Table of lattice parameter a and maximum atomic spin moment for crystals with the spinel structure

VASP 6.6.1 calculations with PBE+U gave the lattice parameter a and maximum atomic spin moment of the 13 crystals with the spinel structure in the table.

\begin{tabular}{lrr}
\hline
crystal & a (Å) & max. spin moment of an atom (μB) \\
\hline
ZnCo2O4 & 8.15 & 0.00 \\
Mn2GaO4 & 8.62 & 4.37 \\
Fe2CoO4 & 8.52 & 4.28 \\
MnRh2O4 & 8.72 & 4.56 \\
AlFe2O4 & 8.34 & 4.14 \\
Cr2AuO4 & 8.76 & 2.96 \\
Al2CoO4 & 8.18 & 2.70 \\
GaFe2O4 & 8.47 & 4.15 \\
CoRh2O4 & 8.60 & 2.64 \\
ZnFe2O4 & 8.54 & 4.30 \\
BeNi2O4 & 7.90 & 1.44 \\
FeNi2O4 & 8.36 & 4.18 \\
Al2CuO4 & 8.15 & 0.56 \\
\hline
\end{tabular}

No crystal in the table exceeds Cr2AuO4 in lattice parameter a (8.76 Å), and none falls below BeNi2O4 (7.90 Å). Sorting by lattice parameter a roughly sorts by maximum atomic spin moment as well, with larger maximum atomic spin moments mostly among crystals of larger lattice parameter a. Not every pair fits. Although the lattice parameter a of Cr2AuO4 is larger than that of Fe2CoO4 (8.76 Å, 8.52 Å), its maximum atomic spin moment, 2.96 μB, is smaller than the 4.28 μB of Fe2CoO4. The 3 crystals that contain aluminium have a mean lattice parameter a of 8.22 Å, the others one of 8.46 Å. For ZnCo2O4, the lattice parameter a is 8.15 Å and the maximum atomic spin moment is 0.00 μB. For Al2CoO4, they are 8.18 Å and 2.70 μB. The lattice parameters a nearly agree, while the maximum atomic spin moments do not.